This table holds calculated distance to the site's neighbours and density of states near the Fermi level for 8 point defects in crystals that contain silicon. The method was r2SCAN, and the program was the unnamed code.

| crystal | crystal structure | defect | mean distance to neighbours (Å) | DOS within 0.4 eV of the Fermi level (states/eV per atom) |
|---|---|---|---|---|
| Si3C | Imm2 | 1.85% B | 1.73 | 0.1 |
| Si3Ge2SnC2 | P3m1 | N-doped, cell of 32 atoms | 1.67 | 0.1 |
| WSiGe | Cmmm | 25% Sn | 2.74 | 0.2 |
| NiSi2 | fluorite | Rh-doped, cell of 48 atoms | 2.53 | 0.2 |
| CoNiSi2 | Pmn2_1 | 6.25% Sb, −1.5% biaxial strain in the (100) plane | 2.53 | 0.3 |
| HfTiSi2Ge2 | F222 | Mn-doped, cell of 36 atoms | 2.80 | 0.3 |
| TiSi2 | Fddd | 12.5% Mg | 2.78 | 0.3 |
| SrPt2Si | P6_222 | Ca-doped, cell of 36 atoms | 3.50 | 0.4 |

Ca-doped SrPt2Si has the largest distance to the site's neighbours in the table, 3.50 Å. The smallest belongs to N-doped Si3Ge2SnC2, with 1.67 Å. A larger distance to the site's neighbours tends to go with a higher density of states near the Fermi level, though not without exceptions. An exception is WSiGe with 25% Sn. Its distance to the site's neighbours, 2.74 Å, is larger than that of CoNiSi2 with 6.25% Sb, 2.53 Å, but its density of states near the Fermi level, 0.2 states/eV per atom, is lower than the 0.3 states/eV per atom of CoNiSi2 with 6.25% Sb.